Calculations with r2SCAN+D4 in the unnamed plane-wave code supply the defect formation energy, outward shift of the neighbours, gap between filled and empty levels and maximum shift of a host atom of 8 sulfur vacancies in crystals that contain sulfur, and these values make up the table below.

\begin{tabular}{lrrrrrr}
\hline
crystal & crystal structure & defect & defect formation energy (eV) & mean outward shift of neighbours (Å) & gap between filled and empty levels (eV) & max. shift of a host atom (Å) \\
\hline
KBiS2 & R-3m & S vacancy, cell of 27 atoms & 2.6 & -0.042 & 1.349 & 0.19 \\
In4Te2SeS & P3m1 & S vacancy, cell of 31 atoms & 3.1 & -0.184 & 0.355 & 0.20 \\
ZnCd5Se3S3 & P3m1 & S vacancy (site 1 of 3), cell of 47 atoms & 3.1 & -0.239 & 1.413 & 0.80 \\
Ga3InS4 & P3m1 & S vacancy (site 3 of 4), cell of 31 atoms & 3.6 & -0.140 & 0.637 & 0.14 \\
Zn7Te4S3 & Imm2 & S vacancy (site 1 of 2), cell of 27 atoms & 4.0 & -0.122 & 1.078 & 0.77 \\
Zn4SeS3 & P-43m & S vacancy, cell of 31 atoms & 4.4 & -0.320 & 2.200 & 0.32 \\
Zn3HgS4 & Pm & S vacancy (site 3 of 4), +2\% biaxial strain in the (010) plane, cell of 31 atoms & 4.4 & 0.028 & 1.665 & 0.64 \\
Al2S3 & R-3c & S vacancy, cell of 39 atoms & 4.4 & -0.188 & 2.361 & 0.60 \\
\hline
\end{tabular}

A general tendency may be observed here: the higher the defect formation energy, the larger, as a rule, the gap between filled and empty levels. Consider, as a counterexample, the S vacancy in Ga3InS4 and the S vacancy in KBiS2. The defect formation energy is 3.6 eV for the S vacancy in Ga3InS4 and 2.6 eV for the S vacancy in KBiS2, whereas the gap between filled and empty levels is 0.637 eV and 1.349 eV, so the gap between filled and empty levels of the S vacancy in Ga3InS4 is smaller despite its higher defect formation energy. A second exception is found in the S vacancy in Zn7Te4S3 and the S vacancy in ZnCd5Se3S3: the S vacancy in Zn7Te4S3 has the higher defect formation energy (4.0 eV against 3.1 eV), yet its gap between filled and empty levels of 1.078 eV is smaller than that of the S vacancy in ZnCd5Se3S3, which is 1.413 eV. The defect energies are for neutral defects, with atoms exchanged with the pure elements.